Calculations with revPBE, performed in Elk 10.4.9, yield the band gaps of the 6 crystals of space group P6_3/mmc listed below. The structures used here are those obtained earlier by relaxation with PBEsol. The mean atomic mass given in the table is not a result of the calculations but follows directly from the chemical formula. The band gaps obtained with revPBE are, as a rule, underestimated relative to measurement.

```
crystal  mean atomic mass (u)  band gap (eV)
Cs2Te                   131.1          2.036
Cs2Se                   114.9          2.243
Cs2S                     99.3          2.415
Mn2Sn                    76.2          0.000
Mg2Sn                    55.8          0.000
CoSi                     43.5          0.000
```

For Cs2S 2.415 eV, Cs2Se 2.243 eV, Cs2Te 2.036 eV, in which one element moves down its group, each step brings a decrease in band gap. The band gap and the mean atomic mass tend to rise together across the table. A counterexample is provided by Cs2S and Cs2Te. The band gap is 2.415 eV for Cs2S and 2.036 eV for Cs2Te, so that of Cs2S is larger. The mean atomic mass is 99.3 u for Cs2S and 131.1 u for Cs2Te, so that of Cs2S is lower.